# A table of formation energy and density for crystals of space group C2/m

Below are 11 crystals of space group C2/m. For each one the table gives the formation energy and density, as calculated with WC in SIESTA 5.4.2. These calculations do not tell us whether all of these crystals can actually be made, and some of them exist only on paper.

| crystal | formation energy (eV/atom) | density (g/cm³) |
|---|---|---|
| Mn3Zn2O8 | -1.87 | 5.361 |
| PbSbS2Br | -0.58 | 5.593 |
| MgSiO3 | -2.71 | 3.599 |
| Li2AgF3 | -2.31 | 4.637 |
| NbSb2 | -0.27 | 8.195 |
| HfTi3S2O6 | -2.73 | 5.282 |
| Sr2MgB2O6 | -2.96 | 4.247 |
| LuGaO3 | -2.69 | 8.056 |
| Cs4NiPdBi4 | -0.37 | 6.665 |
| Ag3Mo5 | 0.51 | 10.408 |
| ZnSiO3 | -2.28 | 4.944 |

There is a general tendency for the formation energy to be higher in crystals whose density is higher. Exceptions exist. Take LuGaO3: its density, 8.056 g/cm³, is higher than that of Mn3Zn2O8, 5.361 g/cm³. Yet its formation energy, -2.69 eV/atom, is lower than that of Mn3Zn2O8, -1.87 eV/atom. HfTi3S2O6 and Li2AgF3 are another exception: HfTi3S2O6 has the higher density (5.282 g/cm³ against 4.637 g/cm³), yet its formation energy is lower (-2.73 eV/atom against -2.31 eV/atom).